### Calculated outward shift of the neighbours and defect formation energy for tantalum vacancies

This brief covers 12 tantalum vacancies. For each, it gives outward shift of the neighbours and defect formation energy. The values come from PBEsol calculations run in VASP.

```
crystal	crystal structure	defect	mean outward shift of neighbours (Å)	defect formation energy (eV)
BaTaO3	cubic perovskite	Ta vacancy, cell of 34 atoms	0.188	1.200
TaVN2	P-6m2	Ta vacancy, cell of 35 atoms	0.091	3.501
TiTa3Nb2C3	Cm	Ta vacancy (site 3 of 3), cell of 26 atoms	0.076	5.154
HfTa2C3	P-3m1	Ta vacancy (site 1 of 3), cell of 47 atoms	0.053	5.929
CaTaFe4	F-43m	Ta vacancy, cell of 23 atoms	0.021	1.646
Ta2VC3	P-3m1	Ta vacancy, cell of 23 atoms	0.016	4.649
TaMo3	R-3m	Ta vacancy, cell of 31 atoms	-0.057	4.064
Ti3TaSi4	Pmmm	Ta vacancy, cell of 31 atoms	-0.065	1.278
TiTa3Si8	C222	Ta vacancy (10-fold site), cell of 23 atoms	-0.070	3.178
TiTaSi4	Amm2	Ta vacancy, cell of 29 atoms	-0.122	1.160
Ta3NbO10	P1	Ta vacancy (site 1 of 3), cell of 27 atoms	-0.254	13.261
TiTaSi2	R-3m	Ta vacancy, cell of 27 atoms	-0.496	1.788
```

The defect formation energy and the outward shift of the neighbours show no clear relation in this table. At the top of the outward shift of the neighbours range is the Ta vacancy in BaTaO3, with 0.188 Å. At the bottom is the Ta vacancy in TiTaSi2, with -0.496 Å. A mean outward shift of the neighbours of -0.188 Å holds for the 4 crystals that contain silicon. The remaining ones average 0.017 Å. The defects carry no charge. The energies assume atoms are exchanged with the pure elements.